Table of elastic constant C44 and minimum optical phonon frequency: crystals that contain selenium

Calculated with PET-OMat-S in UPET, the elastic constant C44 and minimum optical phonon frequency of 12 crystals that contain selenium are collected in the table below.

| crystal | structure | C44 (GPa) | min. optical phonon at Γ (cm⁻¹) |
|---|---|---|---|
| Sn5Te4Se | R-3m | 37.17 | -33.9 |
| Sr3SeS2 | P-3m1 | 35.90 | 79.0 |
| Zn2Be2Te2SeS | P3m1 | 25.89 | 37.4 |
| CaMgSc4Se8 | F-43m | 25.79 | 59.4 |
| Zn4TeSe3 | Pm-3m | 24.76 | -71.6 |
| Zn2TeSe | P3m1 | 18.91 | 43.2 |
| Zn5Hg3Se8 | P3m1 | 18.68 | 17.2 |
| SrAlGaSe4 | P4/nbm | 15.36 | 44.6 |
| Cd4Hg2SeS5 | P3m1 | 14.50 | 20.4 |
| AgSe3 | Im-3m | 9.71 | 73.3 |
| Pb8Te3Se4S | P3m1 | 8.66 | 13.8 |
| Sr2CrFeSe6 | Fm-3m | 3.61 | -119.3 |

No clear link between the minimum optical phonon frequency and the elastic constant C44 appears in these data. Negative entries among the phonon frequencies correspond to imaginary modes. A structure with an imaginary frequency is not stable in its present form.